This report covers 10 crystals that contain potassium. Their transverse speed of sound, longitudinal speed of sound, mean nearest-neighbour distance and Young's modulus were obtained from LDA calculations carried out with CP2K.

| crystal | structure | transverse speed of sound (km/s) | longitudinal speed of sound (km/s) | mean nearest-neighbour distance (Å) | Young's modulus (GPa) |
|---|---|---|---|---|---|
| RbKAlAgF6 | F-43m | 2.005 | 4.6 | 2.077 | 48.8 |
| KSbO3 | R-3 | 2.813 | 5.3 | 2.117 | 94.7 |
| KBiO3 | cubic perovskite | 3.307 | 5.4 | 2.275 | 173.1 |
| RbKSn2O3 | R-3m | 2.197 | 3.8 | 2.290 | 55.9 |
| KInSe2 | I4/mcm | 1.834 | 3.2 | 2.795 | 41.5 |
| KScTe2 | R-3m | 2.212 | 3.8 | 3.022 | 56.8 |
| KHgSb | P6_3/mmc | 1.635 | 2.8 | 3.061 | 41.4 |
| KTlBr2 | P-3m1 | 1.236 | 2.5 | 3.212 | 20.5 |
| K2Te | antifluorite | 1.635 | 3.1 | 3.447 | 18.9 |
| RbKTe | half-Heusler | 1.417 | 2.8 | 3.528 | 16.4 |

- There is a tendency in the table: a higher Young's modulus mostly comes with a higher transverse speed of sound.
- Compare KTlBr2 with K2Te. Although KTlBr2 has a higher Young's modulus (20.5 GPa versus 18.9 GPa), its transverse speed of sound is lower (1.236 km/s versus 1.635 km/s).
- In the Young's modulus column the two ends are KBiO3 and RbKTe: KBiO3 has the highest Young's modulus with 173.1 GPa, and RbKTe the lowest Young's modulus with 16.4 GPa.
- Averaged over the 3 crystals that contain oxygen, the Young's modulus is 107.9 GPa. For the remaining crystals the average is 34.9 GPa.